Mean nearest-neighbour distance, bulk modulus and Debye temperature for crystals of space group R-3m

I computed mean nearest-neighbour distance, bulk modulus and Debye temperature for 8 crystals of space group R-3m with SevenNet-0, using SevenNet. The results are in the table.

```
crystal	mean nearest-neighbour distance (Å)	bulk modulus (GPa)	elastic Debye temperature (K)
CoCu	2.492	152.1	354
Cr3FeCo2O8	2.011	160.7	453
ErTaC2	2.309	194.5	410
CoNi4Si10	2.329	149.9	294
NiRuSi4	2.372	140.3	113
NdSiO	2.377	74.0	312
HfNbB2	2.361	234.2	432
NaSbSe2	2.949	37.3	211
```

The bulk modulus ranges from 37.3 GPa for NaSbSe2 to 234.2 GPa for HfNbB2. Where the Debye temperature is higher, the bulk modulus is mostly higher as well. Cr3FeCo2O8 and ErTaC2 go against this. Cr3FeCo2O8 has the higher Debye temperature (453 K against 410 K), yet its bulk modulus is lower: 160.7 GPa against 194.5 GPa.